The table lists the mean nearest-neighbour distance and minimum direct gap of 6 films that contain zinc, all calculated with vdW-DF-cx in SIESTA 5.4.2.

| crystal | crystal structure | film | mean nearest-neighbour distance (Å) | minimum direct gap (eV) |
|---|---|---|---|---|
| ZnSnP2(110) | I-42d | 6.0 Å | 2.422 | 0.59 |
| Sr2ZnCu2S2O2(100) | I4/mmm | 7.9 Å | 2.250 | 1.05 |
| ZnO(001) | rock salt | 10.7 Å | 2.126 | 2.35 |
| CaZnF4(010) | Cmmm | 3.5 Å | 2.119 | 3.83 |
| ZnWO4(010) | P2/c | 11.6 Å | 1.873 | 3.04 |
| InGaZnO4(11-20) | R3m | 6.6 Å | 1.958 | 1.65 |

The largest mean nearest-neighbour distance belongs to ZnSnP2(110) (2.422 Å), the smallest mean nearest-neighbour distance to ZnWO4(010) (1.873 Å). In general, the minimum direct gap is smaller where the mean nearest-neighbour distance is larger, though not in every case. The tendency does not hold for ZnO(001) and InGaZnO4(11-20). The mean nearest-neighbour distance of ZnO(001) is larger (2.126 Å against 1.958 Å), but its minimum direct gap is larger (2.35 eV against 1.65 eV). ZnO(001) and CaZnF4(010) have nearly the same mean nearest-neighbour distance, 2.126 Å and 2.119 Å, but clearly different minimum direct gaps: 2.35 eV and 3.83 eV.